### Band gap and effective hole mass for a set of crystals that contain selenium

The band gap and effective hole mass of 8 crystals that contain selenium were computed with MS2 in VASP 6.6.1. The table collects the results. Structural relaxation had been done with PBEsol before these calculations. Mean atomic masses are taken from the formulas, not from the calculations.

| crystal | structure | band gap (eV) | hole mass (mₑ) | mean atomic mass (u) |
|---|---|---|---|---|
| Pb2SeS | Fd-3m | 0.341 | 0.11 | 131.4 |
| GePb4Te4Se | R3m | 0.485 | 0.17 | 149.1 |
| Na2Ag2TeSe | P4/nmm | 0.409 | 0.21 | 78.0 |
| Na2Ag2TeSe | P4mm | 0.427 | 0.21 | 78.0 |
| LiIn2CuSe4 | I-4 | 0.754 | 0.33 | 77.0 |
| Mg4TeSeS2 | R3m | 1.910 | 0.50 | 46.0 |
| CdSe4S | Pmn2_1 | 1.173 | 0.71 | 76.7 |
| As2Se5 | Fdd2 | 1.826 | 1.05 | 77.8 |

As2Se5 has the largest effective hole mass, at 1.05 mₑ, and Pb2SeS the smallest, at 0.11 mₑ. The effective hole mass and the band gap tend to rise together.

Na2Ag2TeSe (P4/nmm) and GePb4Te4Se go against this tendency. The effective hole mass of Na2Ag2TeSe (P4/nmm) is larger (0.21 mₑ against 0.17 mₑ), yet its band gap is smaller (0.409 eV against 0.485 eV). Crystals that contain tellurium (4 of them) have a mean effective hole mass of 0.27 mₑ, compared with 0.55 mₑ for the others.

Whether every crystal here can be made is not shown by calculations of this kind. Some of them exist only on paper.